**Summary of calculated surface energy and minimum direct gap in films with (100) faces**

We calculated the surface energy and minimum direct gap of 10 films with (100) faces with PBE, using GPAW 26.7.0, and collect the results here.

```
crystal	crystal structure	film	surface energy (J/m²)	minimum direct gap (eV)
MgZnO2(100)	Ama2	8.2 Å	1.275	1.9
Si2CN4(100)	Aea2	8.3 Å	1.198	3.7
HfWO4(100)	P2_1	9.9 Å	1.066	0.4
GeSnO4(100)	Cmmm	16.3 Å	1.002	0.6
Ga2InAs3(100)	I-4m2	10.4 Å	0.521	0.7
AlIn4P5(100)	Imm2	4.1 Å	0.512	1.9
SrClF(100)	P4/nmm	8.3 Å	0.401	5.1
In4SeS5(100)	C2	4.9 Å	0.309	0.9
CsRb4Ca2As3(100)	I4/mmm	5.5 Å	0.186	0.2
AlGaS3(100)	C2/m	7.6 Å	0.140	1.4
```

Sorting the crystals by minimum direct gap does not put them in any recognizable order of surface energy. The surface energy is highest for MgZnO2(100), with 1.275 J/m², and lowest for AlGaS3(100), with 0.140 J/m². Taking only the 3 crystals that contain oxygen, the mean surface energy is 1.114 J/m². The remaining crystals average 0.467 J/m².